Table of band gaps for crystals that contain zinc

The table below gives the band gaps of 11 crystals that contain zinc, calculated with PBE+D3(BJ) in Quantum ESPRESSO. The crystal structures had been relaxed beforehand with PBEsol. I should add that the mean atomic mass comes from the formula, not from the calculations.

\begin{tabular}{lrr}
\hline
crystal & mean atomic mass (u) & band gap (eV) \\
\hline
Mg2Zn2OF6 (Pmmn) & 28 & 3.9 \\
MgZnAl4O8 (F-43m) & 23 & 4.5 \\
ZnHgO2 (P3m1) & 74 & 0.0 \\
MgZn3S4 (Pm-3m) & 44 & 0.0 \\
MgZnO2 (C2/m) & 30 & 2.2 \\
Zn3CdSeS3 (P3m1) & 60 & 1.4 \\
MgZnCd2O4 (Pm) & 47 & 0.6 \\
Zn2SeS (Cm) & 60 & 1.7 \\
MgZn2CdTe4 (Pm) & 97 & 1.3 \\
ZnF2 (rutile) & 34 & 3.6 \\
MgZn7Te8 (Pm) & 94 & 1.4 \\
\hline
\end{tabular}

Crystals with a larger band gap tend, on the whole, to have a lower mean atomic mass. This does not hold for MgZn7Te8 and MgZn3S4. The band gap of MgZn7Te8 is larger, at 1.4 eV against 0.0 eV, but its mean atomic mass is higher, at 94 u against 44 u. A further exception concerns MgZn2CdTe4 and ZnHgO2: MgZn2CdTe4 has the larger band gap of the two (1.3 eV against 0.0 eV), yet its mean atomic mass is higher than that of ZnHgO2 (97 u against 74 u).

I should add that these calculations say nothing about whether every one of these crystals can be made. Some are known only on paper.